# Calculated volume per atom, minimum optical phonon frequency and shear modulus for crystals that contain silver

Here are volume per atom, minimum optical phonon frequency and shear modulus for 13 crystals that contain silver. None of these are measured. They were calculated with PET-OMAD-S in UPET. The mean atomic mass does not depend on the method. It follows from the formula.

```
crystal          structure  volume per atom (Å³)  mean atomic mass (u)  min. optical phonon at Γ (cm⁻¹)  shear modulus (GPa)
AgIr3               P4/mmm                 14.69                171.13                            95.97                129.6
TiAlAgIr             F-43m                 14.92                 93.73                            95.75                 43.1
Cu3Ag3SnSb            Pmm2                 16.38                 94.34                            57.90                 30.5
Al6Cu2Ag              P2/m                 16.92                 44.09                            36.38                 36.4
Lu4Ag2AuRu            R-3m                 20.45                151.71                            52.44                 33.7
CuAgAs2S2           Pmc2_1                 20.74                 64.23                            28.79                 19.3
SrAgP             P6_3/mmc                 22.51                 75.49                            78.14                 39.2
CuAgHgPbS4             I-4                 23.08                 88.43                            35.96                 15.9
CdAgSb        half-Heusler                 23.43                114.01                            89.58                  7.1
Na4MgAg               I422                 28.97                 37.36                            43.72                  5.5
Cs2Ag2Br3Cl3          Fmm2                 29.14                 82.76                            22.73                  9.7
MgAg2SnTe3S             Cc                 29.92                 96.70                            19.01                 12.8
Ag2HgI4              P-42m                 36.48                131.99                            23.29                  5.0
```

Sort the crystals by minimum optical phonon frequency. The volume per atom then mostly falls along the list. So a higher minimum optical phonon frequency tends to go with a smaller volume per atom. CdAgSb and Al6Cu2Ag are one exception. The minimum optical phonon frequency of CdAgSb is higher (89.58 cm⁻¹ against 36.38 cm⁻¹). But its volume per atom is larger (23.43 Å³ against 16.92 Å³). The same happens with Na4MgAg and CuAgAs2S2. Here Na4MgAg has a higher minimum optical phonon frequency of 43.72 cm⁻¹, while CuAgAs2S2 has 28.79 cm⁻¹. Still, the volume per atom of Na4MgAg is larger: 28.97 Å³, compared with 20.74 Å³ for CuAgAs2S2. The mean minimum optical phonon frequency is 27.92 cm⁻¹ for the 3 crystals that contain sulfur, and 59.59 cm⁻¹ for the others. The minimum optical phonon frequency ranges from 19.01 cm⁻¹ for MgAg2SnTe3S to 95.97 cm⁻¹ for AgIr3.